Calculated net spin moment per atom, electron affinity and ionisation energy for films with (11-20) faces

Listed are 9 films with (11-20) faces with their net spin moment per atom, electron affinity and ionisation energy, all calculated with PBEsol as implemented in the unnamed code.

| crystal | crystal structure | film | net moment per atom (μB) | electron affinity (eV) | ionisation energy (eV) |
|---|---|---|---|---|---|
| Gd2O3(11-20) | P-3m1 | 3.7 Å | 2.8 | 1.89 | 4.3 |
| CsVBr3(11-20) | P6_3/mmc | 7.5 Å | 0.6 | 2.70 | 3.0 |
| LaGdO3(11-20) | – | 7 Å, La at the surface | 1.4 | 1.12 | 3.6 |
| CsNiCl3(11-20) | P6_3/mmc | 10.6 Å | 0.4 | 4.83 | 5.2 |
| EuZn2P2(11-20) | P-3m1 | 4.0 Å | 1.4 | 3.10 | 3.4 |
| CsCrS2(11-20) | R-3m | 7.3 Å | 0.8 | 2.59 | 2.7 |
| CoAs2O6(11-20) | P-31m | 7.2 Å | 0.3 | 5.92 | 6.1 |
| GdScO3(11-20) | – | 7 Å, Sc at the surface | 1.4 | 2.33 | 5.0 |
| La2MgMnO6(11-20) | R-3 | 8.2 Å | 0.3 | 4.22 | 5.4 |

A larger electron affinity generally goes with a smaller net spin moment per atom across these crystals. EuZn2P2(11-20) and CsCrS2(11-20) go against this tendency: EuZn2P2(11-20) has the larger electron affinity (3.10 eV against 2.59 eV), yet its net spin moment per atom is larger (1.4 μB against 0.8 μB).